**Ionisation energy, mean nearest-neighbour distance and band gap of films that contain yttrium**

Calculations with PBEsol, carried out in VASP, yielded the ionisation energy, mean nearest-neighbour distance and band gap of the 8 films that contain yttrium shown in the table.

```json
[
  {"crystal": "YTlS2(11-20)", "crystal structure": "R-3m", "film": "7.9 Å", "ionisation energy (eV)": 4.700, "mean nearest-neighbour distance (Å)": 2.7089, "band gap (eV)": 1.8},
  {"crystal": "YN(001)", "crystal structure": "rock salt", "film": "7.3 Å", "ionisation energy (eV)": 3.219, "mean nearest-neighbour distance (Å)": 2.3502, "band gap (eV)": 0.2},
  {"crystal": "Y2O3(0001)", "crystal structure": "–", "film": "10 Å, Y at the surface", "ionisation energy (eV)": 3.610, "mean nearest-neighbour distance (Å)": 2.1571, "band gap (eV)": 2.5},
  {"crystal": "Y2ScGaN4(11-20)", "crystal structure": "–", "film": "8 Å, Ga at the surface", "ionisation energy (eV)": 3.492, "mean nearest-neighbour distance (Å)": 2.0286, "band gap (eV)": 1.4},
  {"crystal": "Y2ScAlN4(11-20)", "crystal structure": "–", "film": "8 Å, Al at the surface", "ionisation energy (eV)": 3.480, "mean nearest-neighbour distance (Å)": 1.9985, "band gap (eV)": 1.5},
  {"crystal": "YTaO4(010)", "crystal structure": "P2/c", "film": "5.4 Å", "ionisation energy (eV)": 7.694, "mean nearest-neighbour distance (Å)": 1.9426, "band gap (eV)": 4.7},
  {"crystal": "La2YCu3O6(110)", "crystal structure": "C2/m", "film": "7.2 Å", "ionisation energy (eV)": 4.019, "mean nearest-neighbour distance (Å)": 1.8997, "band gap (eV)": 2.3},
  {"crystal": "YCuO2(11-20)", "crystal structure": "R-3m", "film": "5.3 Å", "ionisation energy (eV)": 3.504, "mean nearest-neighbour distance (Å)": 1.8908, "band gap (eV)": 1.6}
]
```

Crystals with a larger band gap tend to have a higher ionisation energy as well. The tendency is not followed by Y2O3(0001) and YTlS2(11-20). Although the band gap of Y2O3(0001) is larger (2.5 eV against 1.8 eV), its ionisation energy is lower than that of YTlS2(11-20) (3.610 eV against 4.700 eV).